## Calculated substitution energy and density of states near the Fermi level for cadmium-doped crystals that contain tin

This table lists the substitution energy and density of states near the Fermi level of 7 cadmium-doped crystals that contain tin. The values were calculated with PBEsol in VASP 6.6.1.

| crystal | crystal structure | defect | substitution energy (eV) | DOS within 0.4 eV of the Fermi level (states/eV per atom) |
|---|---|---|---|---|
| CuAu5Sn6 | C2/m | Cd-doped, cell of 36 atoms | 0.61 | 0.39 |
| MgAu2Sn2Pb | R3m | Cd-doped, cell of 24 atoms | -0.21 | 0.39 |
| Cu2AgSn | P-6m2 | Cd-doped, cell of 32 atoms | 0.46 | 0.39 |
| LiAuSn2 | P-3m1 | Cd-doped, cell of 36 atoms | 0.76 | 0.34 |
| SnP | rock salt | Cd-doped, cell of 32 atoms | 0.24 | 0.31 |
| NaSn5 | P-42_1m | Cd-doped, cell of 24 atoms | 1.07 | 0.29 |
| Ag5HgSn2 | Pm | Cd-doped, cell of 32 atoms | -0.25 | 0.25 |

I split the table into two groups. The 3 crystals that contain gold have a mean density of states near the Fermi level of 0.37 states/eV per atom. For the rest, the mean is 0.31 states/eV per atom. There is no obvious pattern linking the substitution energy to the density of states near the Fermi level in these data. Two conditions apply to the defects. They are neutral. Their energies are taken relative to the pure elements, with which atoms are exchanged.